In the table that follows, 16 films with (110) faces are listed together with their ionisation energy, electron affinity and minimum direct gap, as calculated with PBE in SIESTA 5.4.2. Prior to these calculations, the structures had been relaxed with PBEsol.

```
crystal         crystal structure    film  ionisation energy (eV)  electron affinity (eV)  minimum direct gap (eV)
SiO2(110)                  rutile  11.9 Å                   7.964                    4.05                      3.9
GeO2(110)                  C222_1   4.4 Å                   8.110                    4.64                      3.6
Mg2As2O7(110)                C2/m  15.3 Å                   7.357                    4.00                      3.4
SiGeO4(110)                I4_1md   4.3 Å                   8.598                    5.52                      3.1
Mg3ZnO4(110)               P4/mmm   4.2 Å                   4.708                    2.08                      3.0
BN(110)               zinc blende   8.9 Å                   6.673                    4.36                      2.7
MgO(110)                rock salt  11.9 Å                   4.348                    2.17                      2.2
Mg2ZnCdO4(110)               P4mm   4.4 Å                   4.865                    3.25                      2.1
GaN(110)              zinc blende   4.8 Å                   5.427                    4.06                      1.9
BaTe(110)               rock salt  14.7 Å                   3.550                    1.76                      1.8
SrTe(110)               rock salt   7.0 Å                   3.346                    2.28                      1.1
InCuSe2(110)                I-42d   6.1 Å                   5.180                    4.46                      1.1
ZnSiAs2(110)                I-42d   7.9 Å                   5.065                    4.44                      0.9
Sc3Ga2N5(110)              I4/mmm   6.6 Å                   3.722                    2.89                      0.8
Y2Sc2InN5(110)               I4mm   4.7 Å                   2.910                    2.24                      0.7
WSiO4(110)                 I4_1md   4.3 Å                   5.791                    5.14                      0.7
```

The electron affinity and the ionisation energy are broadly related in the same sense, a larger electron affinity usually going with a higher ionisation energy. Comparison of InCuSe2(110) with SiO2(110) shows a departure from this pattern. The electron affinity of InCuSe2(110) is larger (4.46 eV compared with 4.05 eV), whereas its ionisation energy is lower (5.180 eV compared with 7.964 eV). A mean ionisation energy of 6.468 eV is obtained for the 8 crystals that contain oxygen, as compared with 4.484 eV for the others. Among the crystals listed, SiGeO4(110) has the highest ionisation energy, at 8.598 eV, whereas the lowest ionisation energy, 2.910 eV, belongs to Y2Sc2InN5(110).